Computed values for crystals of space group P4/mmm: density of states near the Fermi level, bulk modulus and elastic constant C33

Calculated density of states near the Fermi level, bulk modulus and elastic constant C33 are given for 17 crystals of space group P4/mmm. The calculations were done with LDA in VASP 6.6.1. The mean atomic mass was not calculated here. It is given by the chemical formula alone.

```
crystal    DOS within 0.2 eV of the Fermi level (states/eV per atom)  bulk modulus (GPa)  mean atomic mass (u)  C33 (GPa)
TaNbC2                                                         0.329               361.9                 74.47        871
HfNbN2                                                         0.420               327.9                 74.85        704
IrRu                                                           0.875               390.5                146.64        642
TiTaW2Mo4                                                      0.560               278.5                122.54        480
TiTaCo6                                                        1.098               276.0                 72.80        396
NiW                                                            0.882               304.7                121.27        393
AlCuIr2                                                        0.926               272.5                118.74        374
Al2CoIr                                                        0.353               232.1                 76.28        372
AlCuRh2                                                        0.986               234.3                 74.09        313
HfTi2Fe                                                        1.070               151.0                 82.52        208
Al2CoCu                                                        0.468               169.6                 44.11        197
MnZn2Ni                                                        0.664               157.5                 61.10        186
SrNbTeO2                                                       0.404               112.2                 68.02        173
ZnHg                                                           0.270                77.0                132.99        157
K2TaNbSe6                                                      0.441                75.9                 82.59        148
Cd2SeS                                                         0.139                85.5                 83.96        147
Ba2TaFeO6                                                      0.264               147.9                 60.74        147
```

Crystals with a higher elastic constant C33 mostly have a higher bulk modulus as well. This is a tendency, not a strict rule. ZnHg is an exception. Its elastic constant C33 is higher than that of Ba2TaFeO6 (157 GPa against 147 GPa). Yet its bulk modulus, 77.0 GPa, is lower than that of Ba2TaFeO6, 147.9 GPa.